# Calculated net spin moment per atom and band gap on the k-point mesh of crystals that contain oxygen

Using VASP 6.6.1 at the r2SCAN level, the net spin moment per atom and band gap on the k-point mesh were worked out for 10 crystals that contain oxygen, as the table shows. The structures used here had first been relaxed with PBE+U. A gap below 0.1 eV counts as zero.

```
crystal	structure	net moment per atom (μB)	gap on the k-point mesh (eV)
MnAgSi3O8	Pc	0.31	0.74
VNi3Ag2O8	Cc	0.00	0.00
Rb2MnO2	Pbcn	0.00	1.23
CsK2V8O17	Cm	0.32	0.00
FeNiGeO4	Pnma	0.00	0.25
NaCoGeO4	P6_222	0.19	0.68
Fe6PtGe2O9	I-42m	0.00	0.00
Mn8TlO13	R-3	1.41	0.00
NaMnMo2O8	C2/c	0.33	0.43
Ba4TaFeO8	Cmmm	0.00	1.34
```

For the 4 crystals that contain manganese, the average net spin moment per atom was 0.51 μB. The remaining crystals averaged 0.09 μB. The net spin moments per atom did not follow the band gaps on the k-point mesh in any evident way.